Here we collect calculated values of the Debye temperature, minimum optical phonon frequency and formation energy for 17 crystals of space group P3m1. Every value comes from PET-OMAD-S calculations run in UPET.

| crystal | elastic Debye temperature (K) | min. optical phonon at Γ (cm⁻¹) | formation energy (eV/atom) |
|---|---|---|---|
| InCuAu2 | 165 | 51 | 0.06 |
| Ga2BAs3 | 362 | 54 | −0.04 |
| Ti2NbW3N6 | 636 | 71 | −0.98 |
| Hf5NbAl2C4 | 437 | 43 | −0.81 |
| MgPbAs2 | 179 | 41 | −0.06 |
| WGeC2 | 390 | 84 | 0.63 |
| Zn3Cd3TeS5 | 234 | 20 | −0.63 |
| AlInBi2 | 157 | 26 | 0.10 |
| TaWGe | 265 | 58 | 0.26 |
| BeGeBi2 | 185 | 30 | 0.28 |
| TaWMoAs3 | 380 | 105 | −0.26 |
| InB2SbP2 | 396 | 74 | 0.21 |
| YScGaN3 | 516 | 94 | −1.31 |
| Ga2InP3 | 342 | 50 | −0.31 |
| Hf2Si4Ge3C3 | 298 | 35 | 0.06 |
| Cd2TeS | 161 | 28 | −0.46 |
| Hf2NbCN2 | 542 | 104 | −1.50 |

The Debye temperature and the minimum optical phonon frequency tend to rise together: a higher Debye temperature mostly goes with a higher minimum optical phonon frequency. Compare Ti2NbW3N6 with TaWMoAs3. The Debye temperature is 636 K for Ti2NbW3N6 and 380 K for TaWMoAs3, so Ti2NbW3N6 has the higher Debye temperature, but its minimum optical phonon frequency is lower: 71 cm⁻¹ against 105 cm⁻¹. The 3 crystals that contain nitrogen have a mean Debye temperature of 565 K, the others a mean of 282 K. The highest Debye temperature in the table belongs to Ti2NbW3N6, at 636 K, and the lowest to AlInBi2, at 157 K. Calculations of this kind do not show whether all of these crystals can actually be made, and some of them exist only on paper.